**Shear modulus and bulk modulus for a set of crystals that contain chlorine**

We calculated the shear modulus and bulk modulus of 15 crystals that contain chlorine. The method was MACE-MPA-0, and the program was MACE 0.3.16. The results fill the table below. Unlike the other values, the mean atomic mass is fixed by the formula alone.

```
crystal	structure	shear modulus (GPa)	bulk modulus (GPa)	mean atomic mass (u)
CsPbBrCl2	P4/mmm	9	21	98
Bi6Sb2AsPCl2O8	P1	16	25	90
CsRbCl2	P-3m1	3	12	72
KPbCl3	cubic perovskite	8	21	71
LiAg3Cl4	C2/m	6	34	59
La3YCl12	P-6	17	35	58
LiInAsCl	R3m	15	27	58
ZnCl2	I-42d	5	7	45
SrCaCl4	R-3m	11	39	45
K6BrCl5	P2/m	9	16	41
K3PCl6	Fm-3m	5	17	36
Na12I2BrClO4	I4/mmm	24	31	35
Al2PCl	Pmn2_1	6	21	30
Li6CuCl8	Fm-3m	11	32	26
Li10PNCl4	Pm	18	29	16
```

SrCaCl4 has the highest bulk modulus in the table, at 39 GPa. ZnCl2 has the lowest, at 7 GPa. Crystals with a higher bulk modulus mostly have a higher shear modulus as well. The rule is not strict, though. LiAg3Cl4 and Bi6Sb2AsPCl2O8 go against the trend. The bulk modulus is 34 GPa for LiAg3Cl4 and 25 GPa for Bi6Sb2AsPCl2O8. But the shear modulus is 6 GPa for LiAg3Cl4 and 16 GPa for Bi6Sb2AsPCl2O8, so it is lower for LiAg3Cl4. Group the crystals by whether they contain lithium. The 4 that do have a mean bulk modulus of 30 GPa. The others have 22 GPa.

One caution applies. Some of these crystals exist only on paper, and calculations like these do not reveal which ones can be made.